Density of states near the Fermi level and net spin moment per atom for crystals that contain germanium

For 7 crystals that contain germanium, density of states near the Fermi level and net spin moment per atom were calculated with LDA, using FLEUR. The structures used here are r2SCAN relaxations. Mean atomic masses come from the formulas, not from the calculations.

| crystal | structure | DOS within 0.2 eV of the Fermi level (states/eV per atom) | mean atomic mass (u) | net moment per atom (μB) |
|---|---|---|---|---|
| V3Ge | P6_3/mmc | 1.546 | 56.4 | 0.0 |
| MnCoIrGe | F-43m | 0.338 | 94.7 | 1.2 |
| NiRuGe | P4/nmm | 1.422 | 77.5 | 0.1 |
| MnCoPtGe | F-43m | 1.056 | 95.4 | 1.3 |
| MnNi4Ge3 | Im-3m | 0.686 | 63.4 | 0.4 |
| MnCoRhGe | F-43m | 0.375 | 72.4 | 1.2 |
| MnCoAuGe | F-43m | 0.985 | 95.9 | 1.2 |

The largest net spin moment per atom belongs to MnCoPtGe (1.3 μB), the smallest to V3Ge (0.0 μB). Where the mean atomic mass is higher, the net spin moment per atom is usually larger too.

NiRuGe does not fit this trend. Its mean atomic mass is higher than that of MnNi4Ge3 (77.5 u against 63.4 u), yet its net spin moment per atom is smaller (0.1 μB against 0.4 μB). Split by whether they contain cobalt, the crystals give mean net spin moment per atom values of 1.2 μB (4 crystals) and 0.2 μB (the rest).